## Calculated values of density and volume per atom for crystals of space group Im-3m

Calculations with PET-MAD-S 1.6 in UPET were made for 14 crystals of space group Im-3m, and the density and volume per atom obtained from them are listed below.

| crystal | density (g/cm³) | volume per atom (Å³) |
|---|---|---|
| Th4AsP3 | 9.915 | 22.944 |
| Ir3Ge7 | 10.882 | 16.557 |
| Li7Mg | 0.716 | 21.119 |
| Sc4CuAu3 | 9.125 | 18.977 |
| Cs3RbF4 | 5.041 | 23.067 |
| Hf4Co7Ge6 | 11.021 | 13.846 |
| Al4CoRu3 | 7.593 | 12.850 |
| Cs3RbBr4 | 4.236 | 39.385 |
| Cs3RbI4 | 4.336 | 47.475 |
| AlGa3Ir4 | 15.187 | 13.736 |
| Y3ScCu4 | 5.917 | 19.851 |
| Cs3RbCl4 | 3.768 | 34.482 |
| ScCd3Ag4 | 8.867 | 19.047 |
| ZrGa3Ir4 | 14.792 | 15.004 |

The values of the volume per atom spanned the range between Al4CoRu3, with 12.850 Å³, and Cs3RbI4, with 47.475 Å³. Crystals with a higher density tended to have a smaller volume per atom. This did not hold for Ir3Ge7 and Al4CoRu3. The density of Ir3Ge7 was higher (10.882 g/cm³ against 7.593 g/cm³), while its volume per atom was larger (16.557 Å³ against 12.850 Å³). Ir3Ge7 was the denser of the two even though its volume per atom was larger. The reason was the mass of its atoms: their mean mass was 108.5 u, against 58.8 u for Al4CoRu3, and density is the mean atomic mass divided by the volume per atom. The volume per atom increased step by step along the series Cs3RbF4 23.067 Å³, Cs3RbCl4 34.482 Å³, Cs3RbBr4 39.385 Å³, Cs3RbI4 47.475 Å³, in which one element moved down its group and nothing else changed.